**Films with (111) faces: mean nearest-neighbour distance and surface energy**

I used UPET 0.3.1 with PET-OMat-S to calculate the mean nearest-neighbour distance and surface energy of 15 films with (111) faces, and the table lists the results.

\begin{tabular}{lrrrr}
\hline
crystal & crystal structure & film & mean nearest-neighbour distance (Å) & surface energy (J/m²) \\
\hline
Cr(111) & bcc & 5.7 Å & 2.3811 & 3.6 \\
IrSi2(111) & fluorite & 9.8 Å & 2.4436 & 1.0 \\
Co(111) & fcc & 22.1 Å & 2.4682 & 2.1 \\
Fe3Pt(111) & Cu3Au type & 4.3 Å & 2.5428 & 1.9 \\
Mn3Ge(111) & Cu3Au type & 10.4 Å & 2.5568 & 1.7 \\
Cu3Pt(111) & Cu3Au type & 6.4 Å & 2.5916 & 1.5 \\
Rb2TiCl6(111) & Fm-3m & 17.7 Å & 2.6256 & 0.0 \\
Al3Cu(111) & Cu3Au type & 9.1 Å & 2.6888 & 0.7 \\
CdPt3(111) & Cu3Au type & 9.2 Å & 2.8057 & 1.1 \\
CuAu3(111) & Cu3Au type & 11.5 Å & 2.8074 & 0.8 \\
AuPd3(111) & Cu3Au type & 11.3 Å & 2.8161 & 1.2 \\
PdSb2(111) & Pa-3 & 3.7 Å & 2.8222 & 0.4 \\
Ag(111) & fcc & 12.0 Å & 2.9261 & 0.7 \\
YPb3(111) & Cu3Au type & 14.1 Å & 3.2579 & 0.3 \\
Ba(111) & fcc & 3.6 Å & 4.5216 & 0.3 \\
\hline
\end{tabular}

Cr(111) has the highest surface energy in the table, at 3.6 J/m², while Rb2TiCl6(111) has the lowest, at 0.0 J/m². A larger mean nearest-neighbour distance usually goes with a lower surface energy in this table. The tendency does not hold for Ag(111) and Rb2TiCl6(111). The mean nearest-neighbour distance is 2.9261 Å for Ag(111) and 2.6256 Å for Rb2TiCl6(111), so it is larger for Ag(111), whereas the surface energy of Ag(111) (0.7 J/m²) is higher than that of Rb2TiCl6(111) (0.0 J/m²). Cu3Pt(111) and Rb2TiCl6(111) have nearly the same mean nearest-neighbour distance (2.5916 Å and 2.6256 Å), yet their surface energies differ clearly: 1.5 J/m² against 0.0 J/m².